We calculated the shear modulus, Poisson's ratio, maximum zone-centre phonon frequency without LO shift and longitudinal speed of sound of 10 crystals of space group Cmmm with PET-OMAD-S, using UPET, and collected the results in the table below. A calculation like this says nothing about whether each crystal can be made. A few of them are known only on paper.

```
crystal,shear modulus (GPa),Poisson's ratio,"max. phonon at Γ, no LO shift (cm⁻¹)",longitudinal speed of sound (km/s)
Ta2NbW3,65.96,0.37,208.7,4.322
NbMo3,79.95,0.34,251.5,5.808
BaHfInGe2,20.52,0.34,239.3,3.277
BaHfInSi2,21.58,0.34,426.8,3.555
Al3Cu,39.36,0.31,392.1,5.922
HfNb7N8,136.33,0.30,635.5,7.216
CrW2O9,108.53,0.24,907.4,7.626
ScAlGa2N4,138.48,0.24,650.8,8.348
Y2ScAlN4,115.23,0.23,675.9,7.969
Li7Pb2,18.22,0.20,359.6,3.201
```

The highest maximum zone-centre phonon frequency without LO shift belongs to CrW2O9 (907.4 cm⁻¹), the lowest maximum zone-centre phonon frequency without LO shift to Ta2NbW3 (208.7 cm⁻¹). Crystals with a higher maximum zone-centre phonon frequency without LO shift tend to have a higher longitudinal speed of sound as well.

Li7Pb2 and Ta2NbW3 run the other way. The maximum zone-centre phonon frequency without LO shift of Li7Pb2, at 359.6 cm⁻¹, is higher than the 208.7 cm⁻¹ of Ta2NbW3, yet the longitudinal speed of sound of Li7Pb2 is lower, at 3.201 km/s against 4.322 km/s. Likewise, BaHfInSi2 has a higher maximum zone-centre phonon frequency without LO shift than NbMo3, at 426.8 cm⁻¹ against 251.5 cm⁻¹, and still a lower longitudinal speed of sound, at 3.555 km/s against 5.808 km/s. Crystals that contain nitrogen (3 of them) average 654.1 cm⁻¹ in maximum zone-centre phonon frequency without LO shift, against 397.9 cm⁻¹ for the remainder.